For 10 crystals that contain cobalt I calculated the mean nearest-neighbour distance and density with PET-MAD-S 1.6, running the calculations in UPET. The results are in the table that follows. The mean atomic mass is not a result of the calculations. It follows from the formula.

| crystal | structure | mean nearest-neighbour distance (Å) | mean atomic mass (u) | density (g/cm³) |
|---|---|---|---|---|
| Li2Mg4CoAu | R-3m | 2.71 | 45.9 | 4.63 |
| CoCuSi4 | R-3m | 2.32 | 39.1 | 4.82 |
| NbCoO4 | C2/m | 1.85 | 36.0 | 5.09 |
| Co2MoB4 | Immm | 1.92 | 36.7 | 7.58 |
| Hf2CoNi2Si4 | Imm2 | 2.38 | 71.7 | 7.79 |
| CoMoB | Pnma | 2.16 | 55.2 | 9.11 |
| Hf3Co2Si3 | Cmcm | 2.43 | 92.2 | 10.25 |
| AlCoW | P3_112 | 2.57 | 89.9 | 11.18 |
| TaCo3 | Cu3Au type | 2.55 | 89.4 | 12.71 |
| TaCo2Ir | P4/mmm | 2.63 | 122.8 | 15.82 |

I find the highest density for TaCo2Ir, 15.82 g/cm³, and the lowest for Li2Mg4CoAu, 4.63 g/cm³. Crystals with a higher density mostly have a higher mean atomic mass as well.

The tendency does not hold for NbCoO4 and Li2Mg4CoAu. The density of NbCoO4 is 5.09 g/cm³ and that of Li2Mg4CoAu is 4.63 g/cm³, but the mean atomic mass of NbCoO4, 36.0 u, is lower than the 45.9 u of Li2Mg4CoAu. Although the atoms of Li2Mg4CoAu are heavier than those of NbCoO4, Li2Mg4CoAu is less dense. This follows from its larger volume per atom: 16.5 Å³, compared with 11.7 Å³.